Electron affinity and surface energy of films that contain phosphorus from calculation

We calculate the electron affinity and surface energy of 9 films that contain phosphorus with r2SCAN+D3(BJ), using the unnamed plane-wave code, and collect the results in the table below.

| crystal | crystal structure | film | electron affinity (eV) | surface energy (J/m²) |
|---|---|---|---|---|
| BeSnP2(110) | I-42d | 5.7 Å | 5.1 | 1.2 |
| Al2SbP(11-20) | R3m | 6.2 Å | 5.0 | 0.9 |
| In5AsP3N(010) | Imm2 | 8.2 Å | 4.5 | 0.8 |
| GaAlP2(110) | I-42d | 7.7 Å | 4.2 | 1.1 |
| Al2GaAsP2(010) | Imm2 | 7.8 Å | 4.2 | 1.1 |
| Ga3Sb2P(010) | Imm2 | 18.7 Å | 4.2 | 0.7 |
| GaInAsP(11-20) | R3m | 8.3 Å | 3.9 | 0.8 |
| LiZnP(110) | half-Heusler | 6.1 Å | 3.4 | 0.9 |
| Ca2PN3(001) | Cmce | 11.2 Å | 1.3 | 1.5 |

This set of crystals shows no clear link between electron affinity and surface energy. Ca2PN3(001) has the highest surface energy in the table, 1.5 J/m², and Ga3Sb2P(010) has the lowest, 0.7 J/m².